**Crystals of space group P4/mmm, calculated elastic constant C33 and density**

The table below lists the elastic constant C33 and density of 16 crystals of space group P4/mmm, calculated with SevenNet-0 in SevenNet.

```
crystal,C33 (GPa),density (g/cm³)
CoCuW2,564.2,14.659
Co6WMo,353.6,11.311
KHf2BiO6,324.3,8.296
AlRuBi2O6,297.1,8.929
Nb3Co12Mo,286.3,9.313
Co6NiPt,239.3,10.931
Ta4CoRu,239.0,13.288
MnAl2Ir,236.4,9.281
Ga2Pt8Te,193.4,16.479
Ca2MgAsN,154.2,3.283
Mn3Al6CoCu2,132.6,5.501
MgZnS2,105.5,3.689
CdPbSe2,103.5,7.342
SnPb3Se4,98.7,7.424
La6InHgC2,97.6,6.792
Ca2SbF,76.2,3.600
```

In most cases, the crystals with the higher elastic constant C33 also showed the higher density. KHf2BiO6 and Ga2Pt8Te went against the tendency. The elastic constant C33 was higher for KHf2BiO6 (324.3 GPa) than for Ga2Pt8Te (193.4 GPa), while the density of KHf2BiO6 (8.296 g/cm³) was lower than that of Ga2Pt8Te (16.479 g/cm³).